Crystals that contain aluminium and their band gap, density and mean nearest-neighbour distance

Each row is one of 14 crystals that contain aluminium, and the columns give its band gap, density and mean nearest-neighbour distance as calculated with PBE+D3 using CP2K.

| crystal | structure | band gap (eV) | density (g/cm³) | mean nearest-neighbour distance (Å) |
|---|---|---|---|---|
| AlNO4 | P2_1 | 5.31 | 2.598 | 1.4461 |
| SrLiAl2InP4 | P-42m | 0.90 | 3.028 | 2.4707 |
| Al4TeSeS2 | P3m1 | 0.61 | 3.159 | 2.4480 |
| Al4SbAs2P | P-42m | 0.68 | 3.542 | 2.4624 |
| AlInP2 | R3m | 1.40 | 3.648 | 2.4162 |
| AlInP2 | P3m1 | 1.48 | 3.649 | 2.4208 |
| Al5In | P2/m | 0.00 | 3.867 | 2.8363 |
| Al2InAs2P | Cm | 1.27 | 4.037 | 2.4436 |
| AlInSbP | P3m1 | 0.00 | 4.432 | 2.5721 |
| AlInSbAs | R3m | 0.00 | 4.792 | 2.6331 |
| AlGa4InAs6 | C222 | 0.31 | 4.980 | 2.4861 |
| Al2Ga3Sb3N2 | R3m | 0.00 | 5.275 | 2.2709 |
| AlIn5Sb4N2 | Pm | 0.00 | 5.756 | 2.4074 |
| NaAlHg2As2 | Ibam | 0.00 | 6.832 | 2.6449 |

There is a clear tendency in the table. Crystals whose band gap is larger usually have a density that is lower. One pair that goes against it is AlGa4InAs6 (band gap 0.31 eV, density 4.980 g/cm³) and Al5In (band gap 0.00 eV, density 3.867 g/cm³). AlGa4InAs6 has the larger band gap, yet its density is higher.